# Selected crystals that contain aluminium: calculated electronic permittivity and band gap

This table contains calculated electronic permittivity and band gap for 6 crystals that contain aluminium. Method: LDA. Code: Quantum ESPRESSO 7.5. All calculations use structures previously relaxed with PBEsol.

```
crystal,structure,electronic relative permittivity,band gap (eV)
AlTlO2,Fd-3m,5.4,2.1
Sc3AlN4,P-43m,6.4,2.4
Al2O3,R3m,3.3,4.1
CsAlO2,Fd-3m,3.3,4.3
AlBN2,Pmc2_1,4.8,4.0
LiAlO2,R-3m,3.1,6.4
```

A higher electronic permittivity mostly goes with a smaller band gap in these crystals. The trend does not hold for Sc3AlN4 relative to AlTlO2: electronic permittivity 6.4 against 5.4, band gap 2.4 eV against 2.1 eV. The crystal with the higher electronic permittivity thus has the larger band gap. Extremes of band gap: maximum 6.4 eV (LiAlO2), minimum 2.1 eV (AlTlO2).